Table of density, formation energy and volume per atom for crystals that contain lead

The following table summarises density, formation energy and volume per atom for 11 crystals that contain lead. The values were computed in UPET at the PET-MAD-S 1.6 level. Mean atomic masses were determined from the formulae and are not outputs of the calculations.

| crystal | structure | density (g/cm³) | mean atomic mass (u) | formation energy (eV/atom) | volume per atom (Å³) |
|---|---|---|---|---|---|
| CsRbPb2Cl6 | P4/mmm | 3.87 | 84.55 | -1.7506 | 36.302 |
| Ca3PbF8 | Pm-3m | 4.59 | 39.95 | -3.8323 | 14.469 |
| Zr2HfPb3S9 | Cmmm | 5.58 | 84.74 | -1.1873 | 25.219 |
| LiCuHgPbTe4 | I-4 | 6.31 | 123.58 | -0.3526 | 32.544 |
| Ge2PbC | P-6m2 | 7.24 | 91.12 | 0.6251 | 20.888 |
| Hf2Si3PbN8 | C2 | 7.53 | 54.32 | -0.9100 | 11.976 |
| Ca2Ge3Pb3 | P-4m2 | 7.62 | 114.96 | -0.2035 | 25.043 |
| Pb3TeSe2 | Immm | 7.97 | 151.19 | -0.6152 | 31.512 |
| GePb2 | fluorite | 8.78 | 162.34 | 0.2474 | 30.686 |
| PtPb4 | P4/nbm | 12.18 | 204.78 | -0.1712 | 27.929 |
| PtPb2 | fluorite | 13.06 | 203.16 | -0.2945 | 25.835 |

A general tendency is seen: as the mean atomic mass becomes higher, the formation energy mostly becomes higher too. The tendency does not hold for PtPb2 compared with Ge2PbC. With mean atomic mass values of 203.16 u and 91.12 u, their formation energies are -0.2945 eV/atom and 0.6251 eV/atom, so the formation energy of PtPb2 is lower. Likewise, the tendency is not followed by Pb3TeSe2 and Ca2Ge3Pb3. A higher mean atomic mass is found for Pb3TeSe2 than for Ca2Ge3Pb3 (151.19 u and 114.96 u, respectively), while the formation energy of Pb3TeSe2, at -0.6152 eV/atom, is lower than that of Ca2Ge3Pb3, at -0.2035 eV/atom. For Ge2PbC, a formation energy of 0.6251 eV/atom is obtained, the highest in the table. The lowest, -3.8323 eV/atom, is obtained for Ca3PbF8.